### Films with (110) faces that contain cobalt compared by density of states near the Fermi level, work function and maximum atomic spin moment

We calculated the density of states near the Fermi level, work function and maximum atomic spin moment of 8 films with (110) faces that contain cobalt with PBEsol, running the calculations in Quantum ESPRESSO 7.5. The table gathers the results.

| crystal | crystal structure | film | DOS within 0.2 eV of the Fermi level (states/eV per atom) | work function (eV) | max. spin moment of an atom (μB) |
|---|---|---|---|---|---|
| CdCoIrSi(110) | P4mm | 6.0 Å | 0.92 | 4.70 | 0.72 |
| AlCoCu(110) | half-Heusler | 7.7 Å | 0.79 | 4.46 | 1.71 |
| CoCu3(110) | P4/mmm | 7.0 Å | 0.73 | 4.67 | 1.85 |
| Co(110) | – | 9 Å, Co at the surface | 1.09 | 4.54 | 1.88 |
| AlFe2Co(110) | P4/mmm | 7.7 Å | 0.98 | 4.74 | 2.46 |
| GaFe2Co3(110) | P4/mmm | 8.0 Å | 0.63 | 4.90 | 2.85 |
| AlFeCoNi(110) | – | 8 Å, Fe at the surface | 0.63 | 5.00 | 2.91 |
| MnCo2Si(110) | – | 8 Å, Co at the surface | 0.71 | 4.89 | 3.18 |

As a rough rule, crystals with a larger work function also tend to have a larger maximum atomic spin moment. CdCoIrSi(110) and Co(110) run against this tendency. CdCoIrSi(110) has the larger work function of the two (4.70 eV and 4.54 eV), while its maximum atomic spin moment is smaller (0.72 μB and 1.88 μB). Averaged over the 3 crystals that contain iron, the maximum atomic spin moment is 2.74 μB, compared with 1.87 μB for the remaining crystals. Of all the crystals listed, MnCo2Si(110) has the largest maximum atomic spin moment and CdCoIrSi(110) the smallest maximum atomic spin moment, with 3.18 μB and 0.72 μB.